## Sheets that contain lead, calculated band gap, effective hole mass and effective electron mass

Calculated values (PBEsol, GPAW) of the band gap, effective hole mass and effective electron mass are tabulated for 8 sheets that contain lead.

| crystal | band gap (eV) | hole mass (mₑ) | electron mass (mₑ) |
|---|---|---|---|
| PbBi2Te4 | 0.959 | 0.23 | 0.092 |
| Pb8Se5S3 | 1.213 | 0.13 | 0.127 |
| Pb8SeS7 | 1.436 | 0.15 | 0.143 |
| Pb4TeSeS2 | 1.099 | 0.20 | 0.153 |
| PbIBr | 2.607 | 1.40 | 0.287 |
| Pb3ICl5 | 2.798 | 2.04 | 0.393 |
| PbBrF | 2.914 | 0.90 | 0.414 |
| PbClF | 3.330 | 0.89 | 0.538 |

The band gap and the effective electron mass tend to increase together. Against the tendency, the effective electron mass of Pb8Se5S3 is smaller than that of Pb4TeSeS2 (0.127 mₑ against 0.153 mₑ), although Pb8Se5S3 has the larger band gap (1.213 eV against 1.099 eV).

The band gap ranges from 0.959 eV for PbBi2Te4 to 3.330 eV for PbClF. Split by whether they contain sulfur, the crystals give mean band gaps of 1.249 eV (3 crystals) and 2.522 eV (the rest).